Here are 11 point defects in crystals that contain tantalum, with their defect formation energy and density of states near the Fermi level as calculated with PBE using CP2K.

<table>
<tr><th>crystal</th><th>crystal structure</th><th>defect</th><th>defect formation energy (eV)</th><th>DOS within 0.4 eV of the Fermi level (states/eV per atom)</th></tr>
<tr><td>HfTaC2</td><td>R-3m</td><td>Hf vacancy, cell of 27 atoms</td><td>6.402</td><td>0.209</td></tr>
<tr><td>Ta2VN3</td><td>P3</td><td>Ta vacancy (site 4 of 4), cell of 35 atoms</td><td>4.448</td><td>0.267</td></tr>
<tr><td>TaC</td><td>P6_3mc</td><td>Ta vacancy (site 1 of 2), cell of 31 atoms</td><td>4.179</td><td>0.377</td></tr>
<tr><td>Ta2NbN3</td><td>P-6</td><td>Ta vacancy (6-fold site), cell of 35 atoms</td><td>4.151</td><td>0.202</td></tr>
<tr><td>Ta4C3</td><td>R3m</td><td>Ta vacancy (site 1 of 4), cell of 27 atoms</td><td>3.590</td><td>0.360</td></tr>
<tr><td>TaNb3P4</td><td>Pm</td><td>Ta vacancy, cell of 31 atoms</td><td>2.116</td><td>0.596</td></tr>
<tr><td>ZrTaC2</td><td>P4/mmm</td><td>O interstitial, −1.6% biaxial strain in the (001) plane, cell of 33 atoms</td><td>1.873</td><td>0.260</td></tr>
<tr><td>TaSiC2</td><td>P3m1</td><td>Si-on-Ta antisite (site 3 of 3), cell of 36 atoms</td><td>0.630</td><td>0.282</td></tr>
<tr><td>TaNbC2</td><td>P-6m2</td><td>Ta-on-Nb antisite, cell of 32 atoms</td><td>-0.316</td><td>0.226</td></tr>
<tr><td>TaMoN2</td><td>P-3m1</td><td>Ta-on-Mo antisite (site 1 of 2), cell of 32 atoms</td><td>-1.223</td><td>0.409</td></tr>
<tr><td>TiTaSi2C4</td><td>P3m1</td><td>O interstitial, cell of 33 atoms</td><td>-1.806</td><td>0.171</td></tr>
</table>

The Ta vacancy in TaNb3P4 tops the list for density of states near the Fermi level with 0.596 states/eV per atom, while the O interstitial in TiTaSi2C4 comes last with 0.171 states/eV per atom. Set side by side, the densities of states near the Fermi level and defect formation energies in the table do not follow each other in any obvious way.

In these figures, the defects carry no charge, and atoms are exchanged with the pure elements.